The table holds formation energy and mean nearest-neighbour distance for 10 crystals that contain tungsten. The values come from PBEsol calculations run in SIESTA 5.4.2. Mean atomic mass comes from the formula alone, not from the calculations.

```
crystal            formation energy (eV/atom)  mean nearest-neighbour distance (Å)  mean atomic mass (u)
LaWO4 (Cmmm)                            -2.61                                2.026                 64.46
Ba2NiWO6 (Fm-3m)                        -2.52                                2.131                 61.32
Ta3W3N4 (P4mm)                          -0.96                                2.174                115.04
TaWMo2Si8 (I-4m2)                       -0.53                                2.622                 65.11
TaW2Mo3C6 (P3m1)                        -0.26                                2.185                 75.71
MnZnW (Ama2)                             0.09                                2.383                101.39
Ru8W (I4/mmm)                            0.09                                2.668                110.27
WSe3 (P4/mbm)                            0.14                                2.307                105.19
W3Mo4 (R3m)                              0.40                                2.692                133.62
NiW2 (fluorite)                          0.84                                2.473                142.12
```

The tendency is clear but not strict: a higher formation energy usually means a larger mean nearest-neighbour distance. An exception: WSe3, with formation energy 0.14 eV/atom, has a mean nearest-neighbour distance of 2.307 Å, while TaWMo2Si8, with formation energy -0.53 eV/atom, has 2.622 Å. So WSe3 has the higher formation energy, but its mean nearest-neighbour distance is smaller. Likewise, NiW2 and Ru8W do not follow the trend. Of the two, NiW2 has the higher formation energy (0.84 eV/atom against 0.09 eV/atom), while its mean nearest-neighbour distance, 2.473 Å, is smaller than the 2.668 Å of Ru8W. The largest mean nearest-neighbour distance in the table belongs to W3Mo4 (2.692 Å), the smallest to LaWO4 (2.026 Å).